Calculated minimum direct gaps of crystals that contain zinc

Calculated values of minimum direct gaps are tabulated for 12 crystals that contain zinc. The method is GLLB-SC and the program GPAW. The crystal structures had previously been relaxed with PBE. The mean atomic mass column is obtained from the formula, not from the calculations.

```
crystal            minimum direct gap (eV)  mean atomic mass (u)
MgZnO2 (R3m)                         3.775                  30.4
MgZnO2 (P3m1)                        3.873                  30.4
ZnSiP2 (I-42d)                       2.318                  38.9
MgZn7S8 (P3m1)                       3.737                  46.2
ZnSnO3 (C2/m)                        2.568                  46.4
ZnCdSn2O6 (R3)                       2.908                  51.1
Cu2ZnSnS4 (I-4)                      1.008                  54.9
Zn2CdS3 (R3)                         2.880                  56.6
Zn3TeSeS (P3m1)                      0.841                  72.5
MgZn2Hg3S6 (P3m1)                    1.152                  79.1
Zn2TeSe (R3m)                        1.010                  84.3
ZnCdHg2S4 (Cm)                       1.089                  88.4
```

MgZnO2 (P3m1) has the largest minimum direct gap in the table (3.873 eV) and Zn3TeSeS the smallest (0.841 eV). On the whole, the mean atomic mass is lower where the minimum direct gap is larger. The tendency does not hold for ZnCdSn2O6 and ZnSiP2. Although ZnCdSn2O6 has the larger minimum direct gap of the two (2.908 eV, 2.318 eV), its mean atomic mass of 51.1 u is higher than the 38.9 u of ZnSiP2. Likewise, MgZn2Hg3S6 and Cu2ZnSnS4 do not follow the pattern. MgZn2Hg3S6 has the larger minimum direct gap, 1.152 eV against 1.008 eV. Its mean atomic mass, however, is higher than the one obtained for Cu2ZnSnS4: 79.1 u compared with 54.9 u. Compare Cu2ZnSnS4 and Zn2TeSe: the minimum direct gap is 1.008 eV and 1.010 eV, practically the same, but the mean atomic mass is 54.9 u and 84.3 u.